**Table of change in volume per atom, density of states near the Fermi level and distance to the site's neighbours for point defects in crystals that contain carbon**

The following table gives the change in volume per atom, density of states near the Fermi level and distance to the site's neighbours for 11 point defects in crystals that contain carbon. The values are results of PBEsol calculations run in Quantum ESPRESSO 7.5.

```
crystal     crystal structure                      defect  change in volume (%)  DOS within 0.4 eV of the Fermi level (states/eV per atom)  mean distance to neighbours (Å)
NbSiC2                    R3m   B-doped, cell of 28 atoms                -2.430                                                      0.383                            1.756
MoSiC2                   P3m1  Ga-doped, cell of 32 atoms                 1.148                                                      0.400                            2.020
TiTaNb2C2                P3m1   V-doped, cell of 24 atoms                -1.337                                                      0.615                            2.050
TiMoCN                   P3m1   W-doped, cell of 36 atoms                 0.107                                                      0.654                            2.172
Nb2AsC               P6_3/mmc                       25% N                -0.412                                                      0.389                            2.186
HfNb2CN2                P-3m1  Zr-doped, cell of 24 atoms                 0.225                                                      0.361                            2.250
HfTa2C3                  Immm                     16.7% B                 1.480                                                      0.271                            2.279
Si4Ge3C                   R3m                    6.25% Al                 0.460                                                      0.144                            2.381
Zr4Nb2C3N3              P-3m1                     11.1% P                 2.307                                                      0.301                            2.464
Hf5C2N3                  R-3m   S-doped, cell of 30 atoms                 3.043                                                      0.238                            2.476
LaC2                   I4/mmm  Ba-doped, cell of 24 atoms                 3.251                                                      0.309                            2.905
```

Crystals with a higher density of states near the Fermi level tend to have a smaller distance to the site's neighbours, although the relation is not strict. The trend does not hold for all pairs. The density of states near the Fermi level of W-doped TiMoCN is higher than that of B-doped NbSiC2 (0.654 states/eV per atom against 0.383 states/eV per atom), but its distance to the site's neighbours is larger (2.172 Å against 1.756 Å).